## Minimum direct gaps of crystals that contain oxygen

The table below collects the minimum direct gaps for 20 crystals that contain oxygen, computed with LAK in VASP. These calculations start from structures relaxed earlier with another method, namely PBEsol. Keep in mind that the mean atomic mass is not an output of the calculations, because the formula fixes it.

| crystal | mean atomic mass (u) | minimum direct gap (eV) |
|---|---|---|
| TiSnPb2O6 (Pmm2) | 67.70 | 3.03 |
| KLaHf2O6 (Amm2) | 63.10 | 4.60 |
| SrHfO3 (P4/mbm) | 62.82 | 4.70 |
| NaLaHf2O6 (I-42m) | 61.49 | 4.89 |
| ZrHf2O6 (I4/mmm) | 60.47 | 4.36 |
| LaIn2SbO6 (P-3m1) | 58.63 | 2.79 |
| HfSn3O8 (C2/m) | 55.22 | 2.91 |
| HfIn2GeO7 (Cm) | 53.89 | 3.27 |
| Y2ScBiO6 (R3) | 52.77 | 3.71 |
| InCuO2 (R-3m) | 52.59 | 1.45 |
| Cd2GeSnO6 (R3) | 51.22 | 1.91 |
| YbNb2O6 (P4/mmm) | 50.54 | 2.57 |
| SrZrO3 (Pnma) | 45.37 | 4.48 |
| YOF (R-3m) | 41.30 | 5.65 |
| ScGa3Cu4O8 (P-3m1) | 39.77 | 2.26 |
| MgGeO3 (Pnma) | 28.99 | 4.06 |
| TiSi2GeN4O2 (P1) | 26.47 | 3.40 |
| Ti3SiO8 (P2/m) | 24.97 | 2.10 |
| MgTiO3 (C2/c) | 24.03 | 4.05 |
| LiP2HO6 (R32) | 16.59 | 4.14 |

As for mean atomic mass and minimum direct gap, I can't see a clear link between them in these numbers.